# A table of crystals that contain vanadium with their volume per atom and degree of spin polarisation near the Fermi level

Calculations with PBE in GPAW supply the volume per atom and degree of spin polarisation near the Fermi level of 12 crystals that contain vanadium, and these values make up the table below. The volumes from PBE are usually a little larger than the measured values, and the densities correspondingly a little too low.

| crystal | volume per atom (Å³) | degree of spin polarisation (%) |
|---|---|---|
| TaVTe8 (P422) | 29.62 | 2.00 |
| VSi (zinc blende) | 21.24 | 46.45 |
| HfV (CsCl type) | 18.46 | 29.00 |
| NaVS2 (R-3m) | 18.23 | 100.00 |
| V2GaAg4Si (R-3m) | 16.39 | 64.80 |
| VAl2 (I4/mmm) | 14.93 | 27.04 |
| VPd3 (I4/mmm) | 14.73 | 67.03 |
| TiVO4 (I-4m2) | 11.41 | 96.53 |
| Hf3VCN3 (Amm2) | 11.35 | 11.87 |
| VFe2Si (Heusler) | 11.20 | 82.93 |
| VN (zinc blende) | 10.99 | 55.54 |
| HfVCN (P4/mmm) | 10.84 | 12.92 |

No consistent connection between the degree of spin polarisation near the Fermi level and the volume per atom can be discerned in these data. Among these crystals, TaVTe8 has the largest volume per atom and HfVCN the smallest. For the 3 crystals that contain nitrogen, the mean volume per atom amounts to 11.06 Å³, compared with 17.36 Å³ for the remainder of the table.